**Point defects in crystals that contain selenium: computed maximum gap near the Fermi level and outward shift of the neighbours**

This table lists the maximum gap near the Fermi level and outward shift of the neighbours of 19 point defects in crystals that contain selenium. All values were calculated with PBE in VASP.

```
crystal     crystal structure                                                                defect  max. gap near the Fermi level (eV)  mean outward shift of neighbours (Å)
Be4CdSe4S                Imm2                            Se vacancy (3-fold site), cell of 29 atoms                               2.295                                   0.2
ZnAl2Se4                  I-4                     Zn-on-Al antisite (site 2 of 2), cell of 35 atoms                               2.080                                   0.1
SrMgTeSe                  R3m                                          Te vacancy, cell of 27 atoms                               1.589                                  -0.3
Mg4TeSeS2                P3m1                                   Se-on-Te antisite, cell of 32 atoms                               1.510                                  -0.1
Sr2SeS                 P4/nmm                            Se vacancy (site 2 of 2), cell of 31 atoms                               1.462                                   0.0
Zn2SeS                    R3m                                    S-on-Se antisite, cell of 28 atoms                               1.404                                  -0.1
CsPt2Se3                 R-3m                                   Pt-on-Se antisite, cell of 24 atoms                               1.037                                   0.0
Cd3SeS2                  P3m1                                          Se vacancy, cell of 23 atoms                               0.966                                  -0.2
Bi2Se3O10                C2/c                            Se vacancy (4-fold site), cell of 29 atoms                               0.917                                  -0.7
PtSe2                       –                            Se-on-Pt antisite, sheet, cell of 36 atoms                               0.902                                   0.1
ZnCdTeSe                 P3m1                                          Cd vacancy, cell of 35 atoms                               0.839                                  -0.2
ZnCd3Se2S2               P3m1            Zn-on-Cd antisite (next to 1 S and 3 Se), cell of 32 atoms                               0.765                                  -0.1
Pb3SeS2                I4/mmm                   Pb vacancy (next to 5 S and 1 Se), cell of 29 atoms                               0.749                                   0.1
Pb2TeSe                    Pm                            Pb vacancy (site 1 of 6), cell of 23 atoms                               0.687                                   0.1
MgCd5Se3S3               P3m1                     Se-on-Cd antisite (site 4 of 5), cell of 36 atoms                               0.444                                   0.0
BiSbTe2Se                   –                    Sb vacancy (next to 6 Te), sheet, cell of 19 atoms                               0.442                                  -0.5
Cd6Te2SeS3               P3m1                             S vacancy (site 1 of 3), cell of 35 atoms                               0.323                                   0.1
SnPb2SeS2                P3m1  Sn vacancy, +1% biaxial strain in the (0001) plane, cell of 23 atoms                               0.321                                   0.1
Cd2TeSe                  P3m1           Se-on-Cd antisite (next to 1 Se and 3 Te), cell of 36 atoms                               0.258                                   0.1
```

- Of all crystals here, the Se vacancy in Be4CdSe4S has the largest maximum gap near the Fermi level: 2.295 eV. The Se-on-Cd antisite in Cd2TeSe has the smallest maximum gap near the Fermi level: 0.258 eV.
- There is no clear link between the maximum gap near the Fermi level and the outward shift of the neighbours here.
- The maximum gap near the Fermi level of the Se-on-Cd antisite in MgCd5Se3S3 is 0.444 eV, that of the Sb vacancy in BiSbTe2Se is 0.442 eV. These are close. Yet the outward shift of the neighbours is 0.0 Å for the Se-on-Cd antisite in MgCd5Se3S3 and -0.5 Å for the Sb vacancy in BiSbTe2Se.